The following table contains calculated values of minimum direct gap and surface energy for 11 films that contain tin. The calculations were carried out in the unnamed code with r2SCAN.

| crystal | crystal structure | film | minimum direct gap (eV) | surface energy (J/m²) |
|---|---|---|---|---|
| Mg2SnO4(100) | Pbam | 7.8 Å | 2.430 | 1.783 |
| Ba2SnPbO6(100) | I4/m | 11.8 Å | 0.719 | 1.093 |
| Cd2SiSnP4(100) | I-4 | 8.6 Å | 1.188 | 0.915 |
| Ba2Sn3O8(110) | C2/m | 5.7 Å | 2.701 | 0.867 |
| BeAg2SnS4(100) | I-4 | 11.3 Å | 1.718 | 0.779 |
| ZnSnAsP(010) | Cc | 8.1 Å | 1.233 | 0.724 |
| SrCdSnH2(11-20) | P3m1 | 11.9 Å | 0.877 | 0.552 |
| SnPb2Se3(100) | Immm | 8.5 Å | 1.240 | 0.241 |
| GeSn4Te4Se(11-20) | R3m | 8.7 Å | 0.993 | 0.210 |
| SnPb4Te2S3(010) | I4mm | 9.3 Å | 0.565 | 0.178 |
| Mg2SnS3(010) | Immm | 11.0 Å | 2.312 | 0.150 |

Of all crystals in the table, Ba2Sn3O8(110) has the largest minimum direct gap, 2.701 eV, while SnPb4Te2S3(010) has the smallest minimum direct gap, 0.565 eV. No clear relation between minimum direct gap and surface energy can be seen in this table. The table can be split into the 3 crystals that contain lead and the rest. The mean minimum direct gap is 0.841 eV for the first group and 1.681 eV for the second.